The table below lists the surface energy and mean nearest-neighbour distance of 7 films that contain carbon, calculated with SevenNet-l3i5 in SevenNet.

```
crystal          crystal structure    film  surface energy (J/m²)  mean nearest-neighbour distance (Å)
HfNbC2(11-20)                P-6m2   9.6 Å                  2.438                                 2.19
Hf4CN(100)                    Cmmm  11.3 Å                  1.485                                 2.22
Y2C(11-20)                    R-3m  10.7 Å                  1.051                                 2.34
In2CO(11-20)                   R3m   5.5 Å                  1.007                                 2.12
SnGeSiC(11-20)                 R3m   7.5 Å                  0.896                                 2.05
SiGe2C(11-20)                  R3m   8.8 Å                  0.759                                 2.09
BaMgC2O6(11-20)               R-3m  10.1 Å                  0.709                                 1.51
```

At 2.438 J/m², the surface energy of HfNbC2(11-20) is the highest listed, whereas that of BaMgC2O6(11-20), at 0.709 J/m², is the lowest. Crystals with a larger mean nearest-neighbour distance tend to have a higher surface energy as well, though the trend is not strict. Compare Y2C(11-20) with HfNbC2(11-20). The former has the larger mean nearest-neighbour distance, 2.34 Å against 2.19 Å, but its surface energy is lower, 1.051 J/m² against 2.438 J/m². The crystals HfNbC2(11-20) and Hf4CN(100) have nearly the same mean nearest-neighbour distance, 2.19 Å and 2.22 Å, but their surface energy differs clearly, at 2.438 J/m² and 1.485 J/m².